Table of surface energy and mean nearest-neighbour distance: films that contain magnesium

This table holds the surface energy and mean nearest-neighbour distance of 10 films that contain magnesium. All values were computed in UPET 0.3.1 at the PET-OMat-S level.

```
crystal            crystal structure    film  surface energy (J/m²)  mean nearest-neighbour distance (Å)
MgSiO3(001)                     C2/c   9.9 Å                    1.1                               1.6961
MgSiN2(10-10)                   R-3m   6.5 Å                    3.0                               1.8987
MgCu2O3(010)                    Pmmn   4.8 Å                    1.4                               2.0245
MgZnO2(001)                 I4_1/amd   4.3 Å                    0.7                               2.1296
MgZn3Se2S2(11-20)               P3m1  10.0 Å                    0.3                               2.3848
Mg3Se2S(010)                  Cmc2_1   7.2 Å                    0.4                               2.4473
Mg2Si(311)              antifluorite   5.7 Å                    1.1                               2.5346
MgNiTe4(001)                  P2_1/c  10.0 Å                    0.2                               2.6324
Mg2ZnHg2Te5(010)                  Cm   6.8 Å                    0.2                               2.7346
MgTe(10-10)                 wurtzite  11.9 Å                    0.3                               2.7641
```

As a tendency, the crystals with the larger mean nearest-neighbour distances are those with the lower surface energies, with some exceptions. One case against the tendency: Mg2Si(311) has a mean nearest-neighbour distance of 2.5346 Å and MgZn3Se2S2(11-20) one of 2.3848 Å, but the surface energy of Mg2Si(311) (1.1 J/m²) is higher than that of MgZn3Se2S2(11-20) (0.3 J/m²). The tendency also breaks for MgTe(10-10) and MgNiTe4(001). The mean nearest-neighbour distance is larger for MgTe(10-10) (2.7641 Å) than for MgNiTe4(001) (2.6324 Å), yet the surface energy is higher for MgTe(10-10) (0.3 J/m²) than for MgNiTe4(001) (0.2 J/m²). Taking only the 3 crystals that contain silicon, the mean surface energy comes to 1.7 J/m², against 0.5 J/m² for the remaining ones.